The table lists outward shift of the neighbours, maximum shift of a host atom and defect formation energy for 15 point defects in crystals that contain germanium. All values were calculated with PET-OMat-S in UPET.

| crystal | crystal structure | defect | mean outward shift of neighbours (Å) | max. shift of a host atom (Å) | defect formation energy (eV) |
|---|---|---|---|---|---|
| Si3Ge2Sn | P3m1 | Ge-on-Si antisite (next to 1 Ge and 3 Sn), cell of 24 atoms | 0.0 | 0.04 | -0.1 |
| Si13Ge3 | R3m | Si-on-Ge antisite (site 3 of 3), cell of 32 atoms | 0.0 | 0.04 | 0.0 |
| SiGe3 | C2/m | Si-on-Ge antisite (site 2 of 2), +0.8% biaxial strain in the (100) plane, cell of 32 atoms | 0.0 | 0.05 | 0.0 |
| ZnNi2Ge | Heusler | Ni vacancy, cell of 31 atoms | -0.1 | 0.15 | 0.2 |
| Y2Al4FeGe2 | I4/mmm | Ge-on-Al antisite, cell of 36 atoms | 0.0 | 0.06 | 0.3 |
| ZnCu6Ge | P-6m2 | Cu vacancy (site 2 of 2), cell of 23 atoms | 0.0 | 0.09 | 0.6 |
| Si2Ge3SnN8 | Pm | Sn-on-Ge antisite (site 1 of 3), cell of 42 atoms | 0.1 | 0.29 | 0.8 |
| RhGe | Pnma | Ge-on-Rh antisite, cell of 32 atoms | 0.2 | 0.31 | 0.9 |
| AlCuGe2P4 | I-4 | Cu-on-Ge antisite (site 1 of 2), cell of 32 atoms | -0.1 | 0.08 | 1.0 |
| Si3Ge | Cm | Si vacancy (site 5 of 6), cell of 31 atoms | 0.2 | 0.83 | 2.5 |
| Si6GeC5 | R3 | C vacancy (site 3 of 3), cell of 23 atoms | -0.1 | 0.15 | 2.9 |
| SiGe2 | P3m1 | Ge vacancy (site 7 of 8), cell of 35 atoms | -0.2 | 0.36 | 3.3 |
| Si13Ge | R3m | Si vacancy (site 9 of 13), cell of 41 atoms | -0.3 | 0.59 | 3.5 |
| Ge2SiN4 | P2_1/m | N vacancy (site 2 of 4), cell of 27 atoms | 0.0 | 0.24 | 3.8 |
| Si3Ge3N8 | C2 | Ge vacancy (site 1 of 2), cell of 27 atoms | 0.1 | 0.18 | 7.8 |

On the whole, the maximum shift of a host atom follows the defect formation energy upward. One exception involves the Ge vacancy in Si3Ge3N8 and the Si vacancy in Si3Ge. Of the two, the Ge vacancy in Si3Ge3N8 has the higher defect formation energy, 7.8 eV to 2.5 eV. Its maximum shift of a host atom, at 0.18 Å, is smaller than the 0.83 Å of the Si vacancy in Si3Ge. The defects are neutral. Their energies are for atoms exchanged with the pure elements.